Calculated with PBEsol in Quantum ESPRESSO, the minimum direct gap, surface energy, ionisation energy and electron affinity of 8 films with (100) faces are collected in the table below.

| crystal | crystal structure | film | minimum direct gap (eV) | surface energy (J/m²) | ionisation energy (eV) | electron affinity (eV) |
|---|---|---|---|---|---|---|
| GeO2(100) | P4_2/mnm | 6.6 Å | 2.4 | 1.059 | 8.481 | 6.2 |
| PbClF(100) | P4/nmm | 8.1 Å | 3.9 | 0.285 | 6.728 | 2.9 |
| GaAlN2(100) | Pca2_1 | 10.9 Å | 2.3 | 2.044 | 5.736 | 3.5 |
| Zn5Se4S(100) | I-4m2 | 5.9 Å | 2.0 | 0.464 | 5.675 | 3.7 |
| AlBN2(100) | Pmn2_1 | 7.1 Å | 2.9 | 1.086 | 5.321 | 2.4 |
| In3As2N(100) | Imm2 | 6.0 Å | 0.8 | 0.646 | 5.021 | 4.4 |
| Al5Sb2P3(100) | I-4m2 | 8.1 Å | 0.9 | 0.746 | 4.926 | 4.4 |
| Mg2SiSnN4(100) | I-4 | 4.7 Å | 1.0 | 1.596 | 4.454 | 3.6 |

Where the minimum direct gap is larger, the ionisation energy is usually higher too. The tendency fails for AlBN2(100) and GaAlN2(100). Although AlBN2(100) has the larger minimum direct gap, 2.9 eV against 2.3 eV, its ionisation energy of 5.321 eV is lower than the 5.736 eV of GaAlN2(100). The comparison of Mg2SiSnN4(100) with In3As2N(100) gives one more exception. Although Mg2SiSnN4(100) has the larger minimum direct gap (1.0 eV against 0.8 eV), its ionisation energy is lower than that of In3As2N(100) (4.454 eV against 5.021 eV). PbClF(100) has the largest minimum direct gap, 3.9 eV, while In3As2N(100) has the smallest, 0.8 eV.